### Films that contain arsenic: ionisation energy, electron affinity and band gap

We ran HISS calculations in the unnamed code for 7 films that contain arsenic, and the table gives their ionisation energy, electron affinity and band gap. Structural relaxation was done beforehand, with HSE06.

```
crystal          crystal structure    film  ionisation energy (eV)  electron affinity (eV)  band gap (eV)
CoAs2O6(11-20)               P-31m   4.8 Å                     9.5                   4.920          4.571
Ag3AsS4(100)                Pmn2_1   7.7 Å                     6.9                   3.671          3.204
In4AsP3(11-20)                P3m1   4.2 Å                     6.2                   3.345          2.860
ZnInAsSe(11-20)                R3m   4.2 Å                     6.2                   3.221          2.947
SrMg2As2(11-20)              P-3m1   4.4 Å                     4.9                   2.625          2.243
Sr2ZnAsP(110)               Cmc2_1  12.2 Å                     3.1                   1.652          1.429
Ba2ZnAsN(010)               P2_1/m   4.1 Å                     2.7                   1.207          1.470
```

Crystals with a higher ionisation energy mostly have a larger electron affinity as well. CoAs2O6(11-20) tops the table in electron affinity with 4.920 eV, while Ba2ZnAsN(010) comes last with 1.207 eV. Averaged over the 3 crystals that contain zinc, the electron affinity is 2.027 eV, against 3.640 eV for the rest.